### Table of maximum zone-centre phonon frequency without LO shift, volume per atom and shear modulus for crystals that contain palladium

This table holds maximum zone-centre phonon frequency without LO shift, volume per atom and shear modulus for 16 crystals that contain palladium, each obtained from MACE-MPA-0 calculations run in MACE.

| crystal | structure | max. phonon at Γ, no LO shift (cm⁻¹) | volume per atom (Å³) | shear modulus (GPa) |
|---|---|---|---|---|
| Co5Pd3Si8 | Cm | 389 | 12.8 | 69.96 |
| Ni7Pd | P2/m | 288 | 11.6 | 90.28 |
| Ti2MnAl2FePd2 | P-4m2 | 288 | 13.8 | 60.56 |
| Ni5Pd | P2/m | 275 | 11.8 | 86.10 |
| MnCo2Pd5 | Pm | 233 | 14.4 | 57.57 |
| FePd | R-3m | 225 | 14.1 | 64.11 |
| FeCo2Pd | P2_1/m | 222 | 12.5 | 45.25 |
| TiFe2Pd | P4mm | 221 | 13.7 | 50.51 |
| Co2Ni2PdPt3 | P4mm | 220 | 13.4 | 90.55 |
| FeNiPd2 | P4/mmm | 216 | 13.7 | 78.70 |
| Fe3Co4Pd5 | Pmmm | 214 | 13.4 | 81.67 |
| MnFePd9Pt | P3m1 | 211 | 15.2 | 62.69 |
| Pd3Pt2 | C2/m | 196 | 15.5 | 57.20 |
| TiCdPd2 | P4/mmm | 196 | 17.0 | 32.25 |
| Pd4Bi3Sb | P-6m2 | 161 | 22.7 | 24.04 |
| NiPdSn8 | C222 | 160 | 24.0 | 18.04 |

Where the volume per atom is larger, the maximum zone-centre phonon frequency without LO shift is usually lower. MnCo2Pd5 and Fe3Co4Pd5 go against this: MnCo2Pd5 has the larger volume per atom (14.4 Å³ against 13.4 Å³), yet its maximum zone-centre phonon frequency without LO shift is higher, 233 cm⁻¹ against 214 cm⁻¹. Ti2MnAl2FePd2 is another exception. Its volume per atom is larger than that of FeCo2Pd (13.8 Å³ against 12.5 Å³), yet its maximum zone-centre phonon frequency without LO shift is higher than that of FeCo2Pd (288 cm⁻¹ against 222 cm⁻¹). The maximum zone-centre phonon frequency without LO shift is highest for Co5Pd3Si8 at 389 cm⁻¹ and lowest for NiPdSn8 at 160 cm⁻¹.